I used GPAW 26.7.0 with LDA to calculate the band gap and effective electron mass of the 6 crystals that contain zirconium in this table. I did not relax the structures with the method used for these numbers. They were relaxed with rev-vdW-DF2 first.

| crystal | structure | band gap (eV) | electron mass (mₑ) |
|---|---|---|---|
| Zr2SeS3 | P3m1 | 0.404 | 0.66 |
| ZrHfSn2Se4S4 | P3m1 | 0.409 | 0.50 |
| ZrSn2SeS5 | P3m1 | 0.490 | 0.55 |
| ZrS2 | CdI2 type | 0.599 | 0.56 |
| ZrSnS4 | P-3m1 | 0.690 | 0.47 |
| PbZrO3 | P4mm | 2.105 | 0.33 |

The band gap ranges from 0.404 eV for Zr2SeS3 to 2.105 eV for PbZrO3. On the whole, the effective electron mass is smaller where the band gap is larger.

I note ZrS2 against ZrHfSn2Se4S4 as an exception: the band gap is 0.599 eV vs. 0.409 eV, so the band gap of ZrS2 is larger, while its effective electron mass, 0.56 mₑ, is larger than the 0.50 mₑ I get for ZrHfSn2Se4S4. Taking only the 3 crystals that contain selenium, I get a mean band gap of 0.434 eV, against 1.131 eV for all other entries.